For this report, the volume per atom and density of 16 crystals that contain niobium were calculated with AM05 using SIESTA 5.4.2, and the results are collected in the following table. The mean atomic mass in the table is not a result of the calculations, since it follows directly from the chemical formula.

| crystal | structure | volume per atom (Å³) | density (g/cm³) | mean atomic mass (u) |
|---|---|---|---|---|
| NbGaO4 | I-4m2 | 12.411 | 5.054 | 38 |
| HfTiNbN3 | P3m1 | 10.457 | 9.562 | 60 |
| TaNbN2 | Pc | 10.650 | 11.766 | 75 |
| NbCrS2O10 | P4 | 11.216 | 3.902 | 26 |
| TiNbSiGe | Pmm2 | 15.530 | 6.455 | 60 |
| HfNb2GeO8 | Cm | 13.976 | 5.593 | 47 |
| NaNbO3 | R3c | 12.072 | 4.509 | 33 |
| NbMo2 | CdI2 type | 16.450 | 9.584 | 95 |
| NaNbO3 | Amm2 | 12.447 | 4.373 | 33 |
| NbSiAs | P4/nmm | 15.932 | 6.807 | 65 |
| Nb2W3 | Fmmm | 16.312 | 15.012 | 147 |
| TaNbO5 | Immm | 13.783 | 6.090 | 51 |
| KNbO3 | Amm2 | 12.895 | 4.636 | 36 |
| Nb5As4 | I4/m | 18.333 | 7.691 | 85 |
| NbTe | NiAs type | 23.108 | 7.923 | 110 |
| NbSnPb2O6 | P4/mmm | 13.899 | 8.626 | 72 |

The density ranges from 3.902 g/cm³ for NbCrS2O10, which has the lowest density, up to 15.012 g/cm³ for Nb2W3, which has the highest density. There is a tendency in the table for a higher mean atomic mass to go together with a higher density, even if not every crystal fits it.

An example that breaks the trend is Nb5As4, whose mean atomic mass of 85 u is higher than the 60 u of HfTiNbN3, but whose density of 7.691 g/cm³ is lower than the 9.562 g/cm³ of HfTiNbN3. Since the atoms of Nb5As4 take up more room than those of HfTiNbN3 (18.333 Å³ against 10.457 Å³), it ends up less dense despite its heavier atoms. Density being mean atomic mass over volume per atom, this difference in volume accounts for the result. Among the 8 crystals that contain oxygen, the density averages 5.348 g/cm³, whereas the other crystals average 9.350 g/cm³.